This table holds calculated values, not measured ones: the lattice parameter c and volume per atom of 6 crystals of space group P2_1/m that contain boron, obtained with MACE-MPA-0 in MACE. The mean atomic mass is not a result of the calculations. It follows from the formula.

```
crystal   c (Å)  volume per atom (Å³)  mean atomic mass (u)
CoRuB2   5.4453                   8.9                    45
LaBO3    6.5299                  13.3                    40
BSbO3    6.5652                  14.6                    36
CoNiB2   5.6898                   7.9                    35
FeNiB2   5.3504                   7.9                    34
MnFeB2   5.2702                   7.8                    33
```

As a tendency, the volume per atom and the lattice parameter c rise together in this table. The tendency does not hold for CoRuB2 and CoNiB2. The volume per atom of CoRuB2 is 8.9 Å³ and that of CoNiB2 is 7.9 Å³, but the lattice parameter c of CoRuB2, 5.4453 Å, is smaller than the 5.6898 Å of CoNiB2. The lattice parameter c ranges from 5.2702 Å for MnFeB2 to 6.5652 Å for BSbO3.